## The densities of states near the Fermi level of crystals that contain strontium

For 9 crystals that contain strontium, the table gives the densities of states near the Fermi level. The values come from calculations with PBE+D3(BJ), carried out in CP2K. The calculations start from structures relaxed with another method, PBEsol. The formula alone fixes the mean atomic mass listed in the table.

```
crystal,mean atomic mass (u),DOS within 0.2 eV of the Fermi level (states/eV per atom)
SrCuP (P6_3/mmc),60.7,0.12
Na4SrCS (P-6m2),32.0,0.18
SrAg4CS (P-6m2),80.5,0.21
SrGa4 (I4/mmm),73.3,0.21
SrAl2Ag (P4/mmm),62.4,0.31
SrIn2Ag (P4/mmm),106.3,0.36
SrCu2Sb2 (P-3m1),91.6,0.42
SrZn2Ag (P4/mmm),81.6,0.53
SrSn2Sb2 (P-3m1),113.7,0.54
```

The density of states near the Fermi level ranges from 0.12 states/eV per atom for SrCuP to 0.54 states/eV per atom for SrSn2Sb2. As a rule, a higher mean atomic mass goes with a higher density of states near the Fermi level, though the rule need not hold for every pair. Compare SrIn2Ag with SrZn2Ag. The mean atomic mass is 106.3 u for SrIn2Ag and 81.6 u for SrZn2Ag. The density of states near the Fermi level, however, is 0.36 states/eV per atom for SrIn2Ag and 0.53 states/eV per atom for SrZn2Ag, so it is lower for SrIn2Ag. The mean atomic mass hardly separates SrAg4CS (80.5 u) from SrZn2Ag (81.6 u). The density of states near the Fermi level does, with 0.21 states/eV per atom against 0.53 states/eV per atom.